Films with (11-20) faces: calculated maximum atomic spin moment and density of states near the Fermi level

I ran PBE calculations in FLEUR MaX-R8.1 for 8 films with (11-20) faces and collected their maximum atomic spin moment and density of states near the Fermi level in the table below. All structures used here had already been relaxed with PBEsol.

| crystal | crystal structure | film | max. spin moment of an atom (μB) | DOS within 0.2 eV of the Fermi level (states/eV per atom) |
|---|---|---|---|---|
| NiPt(11-20) | R-3m | 8.0 Å | 0.9 | 1.6 |
| NiPd(11-20) | R-3m | 8.0 Å | 0.9 | 1.6 |
| CoRh(11-20) | R-3m | 7.8 Å | 1.9 | 1.5 |
| CoCu(11-20) | WC type | 7.4 Å | 1.8 | 1.1 |
| FeMo2(11-20) | CdI2 type | 10.9 Å | 2.5 | 0.8 |
| CrPtTe2(11-20) | P-3m1 | 8.4 Å | 3.1 | 0.7 |
| CrB2(11-20) | – | 7 Å, Cr at the surface | 0.0 | 0.7 |
| Cr3W2B10(11-20) | – | 7 Å, W at the surface | 0.0 | 0.7 |

The 3 crystals that contain chromium have a mean density of states near the Fermi level of 0.7 states/eV per atom. For the others the mean is 1.3 states/eV per atom. Maximum atomic spin moment and density of states near the Fermi level do not appear to be related in any obvious way here.